The table below gives the density of states near the Fermi level, mean nearest-neighbour distance and formation energy of 6 crystals that contain hafnium. All values were calculated with r2SCAN in VASP.

```
crystal    structure  DOS within 0.2 eV of the Fermi level (states/eV per atom)  mean nearest-neighbour distance (Å)  formation energy (eV/atom)
Hf2Ag         I4/mmm                                                        0.4                                 3.00                     -0.1133
Hf2SiGe       Pmc2_1                                                        0.2                                 2.62                     -0.7635
ZrHfC2          R-3m                                                        0.1                                 2.33                     -1.1236
Hf3Ti3N4         R32                                                        0.4                                 2.15                     -1.5987
HfTi2NbN4     P4/mmm                                                        0.4                                 2.15                     -1.7698
HfTiV2N4        Pmm2                                                        0.6                                 2.08                     -1.5640
```

In most cases, the crystals with a larger mean nearest-neighbour distance are also those with a higher formation energy. Compare HfTi2NbN4 with HfTiV2N4. The mean nearest-neighbour distance of HfTi2NbN4 is larger (2.15 Å against 2.08 Å), while its formation energy is lower (-1.7698 eV/atom against -1.5640 eV/atom), contrary to the tendency. No crystal in the table exceeds the formation energy of Hf2Ag, which is -0.1133 eV/atom, and none falls below that of HfTi2NbN4, which is -1.7698 eV/atom.